Layer spacing, mean nearest-neighbour distance, band gap and ionisation energy for a set of sheets that contain zirconium

The following table gathers 18 sheets that contain zirconium, together with their layer spacing, mean nearest-neighbour distance, band gap and ionisation energy as calculated at the PBE+D3(BJ) level in VASP 6.6.1.

```
crystal                               form  layer spacing (Å)  mean nearest-neighbour distance (Å)  band gap (eV)  ionisation energy (eV)
ZrHf2Se6                          2 layers              6.081                               2.6678          0.340                    5.44
ZrHfSe4                           2 layers              6.081                               2.6718          0.308                    5.46
Zr2HfSe6                          2 layers              6.075                               2.6729          0.304                    5.47
ZrSe2                             4 layers              6.042                               2.6875          0.197                    5.48
ZrHf3Se7S                         2 layers              6.061                               2.6273          0.399                    5.54
Zr2TiSe3S3                        2 layers              5.849                               2.5106          0.161                    5.55
ZrPtSn2Se8                        2 layers              6.011                               2.5809          0.372                    5.70
ZrHfSe2S2                         3 layers              5.919                               2.5826          0.502                    5.73
ZrSeS              turned 180°, Se over Zr              5.990                               2.6015          0.552                    5.76
ZrSn2Se6                          2 layers              6.083                               2.7038          0.206                    5.78
Zr3Se2S4                          2 layers              5.884                               2.5780          0.619                    5.92
ZrHf2SeS5                         2 layers              5.848                               2.5501          0.826                    6.05
ZrBrN              turned 180°, Br over Br             10.220                               2.3906          1.558                    6.19
ZrHfS4                            2 layers              5.767                               2.5414          1.032                    6.34
ZrS2        turned 180°, S over a deeper S              5.821                               2.5596          1.026                    6.34
ZrSn2S6                           2 layers              5.836                               2.5666          0.898                    6.55
ZrSn3S8                           2 layers              5.817                               2.5705          0.738                    6.58
ZrMo2O8                           3 layers              5.954                               1.7910          3.159                    8.83
```

As a rule, though not without exceptions, the crystals whose ionisation energy is higher are also those whose band gap is larger. You can see an exception in Zr2TiSe3S3 and ZrHf2Se6: Zr2TiSe3S3 has the higher ionisation energy of the two, 5.55 eV compared with 5.44 eV, and still its band gap (0.161 eV) is smaller than that of ZrHf2Se6 (0.340 eV). As for the ionisation energy, the two ends of the range are marked by ZrMo2O8 with 8.83 eV and by ZrHf2Se6 with 5.44 eV. Averaged over the 12 crystals that contain selenium, the ionisation energy comes to 5.66 eV, compared with 6.80 eV for the rest of the table.